## Crystals that contain lead: density and net spin moment per atom

This table holds calculated density and net spin moment per atom for 11 crystals that contain lead. The method is PBEsol, and the program is Quantum ESPRESSO. A calculation of this kind does not settle whether each crystal can be made. Several may exist only on paper.

```
crystal	structure	density (g/cm³)	net moment per atom (μB)
CrPb2	P6_222	10.52	1.366
FePb	P2_13	11.95	1.153
Co3NiSiPb	P3m1	10.23	0.427
VPb2	P6_222	11.68	0.420
BaRu3Pb2O9	P4/mmm	8.98	0.307
BaRu2PbO6	P4/nbm	8.61	0.292
TaRuPb2O6	P4/mmm	10.34	0.098
VPbO3	cubic perovskite	8.93	0.080
TiVPb2O6	P4/mmm	8.62	0.080
TiTaPb2O6	P4/mmm	9.68	0.062
TiNbPb2O6	P4/mmm	8.55	0.011
```

- Crystals with a larger net spin moment per atom mostly have a higher density too.
- BaRu2PbO6 and TiTaPb2O6 go against this. BaRu2PbO6 has the larger net spin moment per atom, 0.292 μB to 0.062 μB, while its density of 8.61 g/cm³ is lower than the 9.68 g/cm³ of TiTaPb2O6.
- The net spin moment per atom does not change monotonically down the group: TiVPb2O6 0.080 μB, TiNbPb2O6 0.011 μB, TiTaPb2O6 0.062 μB.